Crystals that contain selenium: formation energy, mean nearest-neighbour distance and density

Below you'll find the formation energy, mean nearest-neighbour distance and density of 8 crystals that contain selenium. Everything was calculated in SIESTA 5.4.2 at the LDA level.

| crystal | formation energy (eV/atom) | mean nearest-neighbour distance (Å) | density (g/cm³) |
|---|---|---|---|
| HgSe (I4/mmm) | -0.16 | 2.77 | 10.4 |
| Pb4TeSeS2 (C2/m) | -0.61 | 2.99 | 8.2 |
| HgSn3Te3Se (Amm2) | -0.30 | 2.88 | 7.4 |
| GaAgTeSe (Pm) | -0.17 | 2.67 | 7.3 |
| TiTlSeO (Pmm2) | -1.45 | 2.25 | 6.7 |
| AlAgSe2 (I-42d) | -0.55 | 2.44 | 5.2 |
| AlInSe2 (Cm) | -0.64 | 2.48 | 4.7 |
| Na3InSe2 (Pmmm) | -0.64 | 2.74 | 3.2 |

The range of formation energy runs from -1.45 eV/atom for TiTlSeO up to -0.16 eV/atom for HgSe. Roughly speaking, crystals with a higher formation energy tend to have a higher density too. One exception is GaAgTeSe against Pb4TeSeS2: GaAgTeSe has the higher formation energy (-0.17 eV/atom versus -0.61 eV/atom), but its density is lower, 7.3 g/cm³ versus 8.2 g/cm³.